## A table of distance to the site's neighbours and change in volume per atom for point defects in crystals that contain zirconium

We begin with a table of 15 point defects in crystals that contain zirconium. It shows the distance to the site's neighbours and change in volume per atom of each crystal, calculated in SevenNet 0.13.0 with SevenNet-0.

| crystal | crystal structure | defect | mean distance to neighbours (Å) | change in volume (%) |
|---|---|---|---|---|
| Zr3N4 | Fd-3m | 16.7% Al | 1.987 | -4.02 |
| ZrSiO4 | F-43m | B-doped, cell of 24 atoms | 1.484 | -3.38 |
| Zr2SN2 | P6_3/mmc | F-doped, cell of 40 atoms | 2.966 | -1.14 |
| ZrAl3 | I4/mmm | Hf-doped, cell of 32 atoms | 2.910 | -0.22 |
| Zr2Fe2AsI | R3m | Ge-doped, cell of 24 atoms | 2.779 | 0.05 |
| Zr3NbN4 | I4/mmm | 6.25% O | 2.404 | 0.30 |
| ZrMo2 | cubic Laves | Ta-doped, cell of 24 atoms | 2.743 | 0.39 |
| ZrN | NiAs type | 5.56% C | 2.310 | 0.41 |
| Zr2HfN3 | Immm | 6.67% C | 2.287 | 0.47 |
| Zr3HfO8 | Amm2 | 6.25% N | 2.121 | 0.48 |
| Zr5CuPb3 | P6_3/mcm | Au-doped, cell of 36 atoms | 2.852 | 0.91 |
| ZrNi2 | cubic Laves | 25% Fe | 2.476 | 0.92 |
| ZrHfSi2O8 | I-4m2 | Fe-doped, cell of 36 atoms | 1.803 | 1.86 |
| ZrNi2Si2 | I4/mmm | 25% Ga | 2.354 | 2.34 |
| ZrO2 | P4_2/nmc | 6.25% P | 2.514 | 11.03 |

Of the crystals in the table, ZrO2 with 6.25% P has the largest change in volume per atom, 11.03 %, and Zr3N4 with 16.7% Al has the smallest, -4.02 %. The change in volume per atom does not follow the distance to the site's neighbours in any clear way here. The crystals ZrNi2 with 25% Fe and ZrO2 with 6.25% P agree closely in distance to the site's neighbours (2.476 Å against 2.514 Å) but differ markedly in change in volume per atom (0.92 % against 11.03 %).